Band gap, density and volume per atom of crystals of four elements

Calculations with revTPSS in VASP give the band gap, density and volume per atom shown here. The set holds 9 crystals of four elements. Unlike the other values, the mean atomic mass is not computed. It is read off the formula.

| crystal | structure | band gap (eV) | density (g/cm³) | volume per atom (Å³) | mean atomic mass (u) |
|---|---|---|---|---|---|
| VCd2SbAs4 | Pmm2 | 0.0 | 5.4 | 26.819 | 87.2 |
| HfTiTaAl9 | Fmm2 | 0.0 | 5.6 | 16.019 | 54.2 |
| KHf2TiO6 | Amm2 | 0.5 | 6.5 | 13.749 | 54.0 |
| Ga2CuPS2 | I-4m2 | 0.5 | 4.3 | 19.267 | 49.7 |
| SrAl2PbO6 | P4/mmm | 0.0 | 6.8 | 10.821 | 44.5 |
| ScGaIn2O6 | R3 | 2.3 | 6.1 | 11.920 | 44.0 |
| Li2HfTeO6 | R3 | 3.4 | 6.5 | 10.639 | 41.6 |
| Li2SnTeO6 | R3 | 2.1 | 5.6 | 10.498 | 35.6 |
| Li4Mg8Ga3Ag | Pm-3m | 0.0 | 3.1 | 17.967 | 33.7 |

Look at volume per atom and density side by side. A larger volume per atom usually comes with a lower density. One exception is KHf2TiO6 compared with Li2SnTeO6. The volume per atom of KHf2TiO6 is larger (13.749 Å³ against 10.498 Å³). Its density, 6.5 g/cm³, is still higher than the 5.6 g/cm³ of Li2SnTeO6.

Heavier atoms explain the result. KHf2TiO6 has a mean atomic mass of 54.0 u, while Li2SnTeO6 has 35.6 u. So KHf2TiO6 is denser, although each of its atoms takes up more room. Density is mass over volume per atom. The same happens with VCd2SbAs4 and Li4Mg8Ga3Ag. Here VCd2SbAs4 has a larger volume per atom (26.819 Å³, compared with 17.967 Å³ for Li4Mg8Ga3Ag). Its density, however, is higher. The values are 5.4 g/cm³ for VCd2SbAs4 and 3.1 g/cm³ for Li4Mg8Ga3Ag. Of the two, VCd2SbAs4 has the larger volume per atom. Still, it is the denser one. Its atoms are heavier on average: 87.2 u against 33.7 u for Li4Mg8Ga3Ag. Density is mean atomic mass over volume per atom, so this explains it. Volume per atom spans from 10.498 Å³ for Li2SnTeO6 to 26.819 Å³ for VCd2SbAs4. So VCd2SbAs4 has the largest volume per atom and Li2SnTeO6 the smallest volume per atom.